Maximum shift of a host atom and maximum gap near the Fermi level for a set of point defects in crystals that contain oxygen

Calculations with PBE in VASP 6.6.1 have given us the maximum shift of a host atom and maximum gap near the Fermi level of 17 point defects in crystals that contain oxygen, which are set out in the table below.

| crystal | crystal structure | defect | max. shift of a host atom (Å) | max. gap near the Fermi level (eV) |
|---|---|---|---|---|
| MgZnSn2O6 | R3 | Sn interstitial, cell of 41 atoms | 1.216 | 0.895 |
| La3YO6 | P3m1 | La vacancy (site 1 of 3), cell of 29 atoms | 0.944 | 3.822 |
| ZrTi2Pb3O9 | Pmm2 | Zr-on-Pb antisite (site 2 of 2), cell of 30 atoms | 0.681 | 2.958 |
| MgCdW2O8 | P2 | O interstitial, cell of 25 atoms | 0.513 | 2.439 |
| YScTa2O8 | P2 | O interstitial, cell of 25 atoms | 0.500 | 3.699 |
| In2Ge2O7 | C2/m | O vacancy (site 2 of 3), cell of 32 atoms | 0.404 | 1.908 |
| Sc2FeBiO6 | R3 | Fe vacancy, cell of 39 atoms | 0.362 | 0.231 |
| HfGeO4 | I4_1/a | O vacancy, cell of 23 atoms | 0.348 | 2.858 |
| TiSiO4 | F-43m | O vacancy, cell of 23 atoms | 0.297 | 2.480 |
| NbPO5 | P4/nmm | Nb vacancy, cell of 27 atoms | 0.255 | 2.548 |
| AlGaIn2O6 | R3 | Al-on-In antisite (site 2 of 2), cell of 40 atoms | 0.233 | 2.010 |
| HfSi2SnO8 | I-4m2 | Sn vacancy, cell of 47 atoms | 0.204 | 2.564 |
| MgO | P6_3/mmc | Mg interstitial, cell of 33 atoms | 0.200 | 3.045 |
| ZnIn2O4 | spinel | Zn vacancy, cell of 27 atoms | 0.184 | 1.201 |
| Mg5ZnO6 | C2/m | Mg vacancy (site 2 of 3), cell of 35 atoms | 0.183 | 3.458 |
| ScInCu2O4 | P-3m1 | Sc-on-Cu antisite, −1% biaxial strain in the (0001) plane, cell of 32 atoms | 0.123 | 0.628 |
| KNbO3 | Amm2 | K vacancy, cell of 29 atoms | 0.051 | 2.279 |

No consistent trend links the maximum shift of a host atom to the maximum gap near the Fermi level across these crystals.